Computed minimum direct gaps across crystals that contain aluminium

Below are the minimum direct gaps for 8 crystals that contain aluminium, calculated with WC as implemented in GPAW. The geometries used here come from an earlier relaxation with PBEsol. Unlike the other columns, the mean atomic mass is simply worked out from the formula.

```
crystal	minimum direct gap (eV)	mean atomic mass (u)
AlGa2Sb3 (I-4m2)	0.373	88.6
AlSb (wurtzite)	0.994	74.4
Al2BSbP2 (P3m1)	1.544	41.4
AlAs (wurtzite)	1.719	51.0
AlP (wurtzite)	2.329	29.0
AlBiO3 (R3c)	2.889	56.8
NbAlF8 (Amm2)	4.308	27.2
Al2O3 (R-3c)	6.054	20.4
```

- The mean atomic mass and the minimum direct gap broadly run against each other here: where the first is higher, the second is usually smaller.
- This does not hold for AlBiO3 and Al2BSbP2: the mean atomic mass of AlBiO3 is higher (56.8 u compared with 41.4 u), but its minimum direct gap is larger, 2.889 eV against 1.544 eV.
- The 3 crystals that contain antimony have a mean minimum direct gap of 0.970 eV, against 3.460 eV for the rest.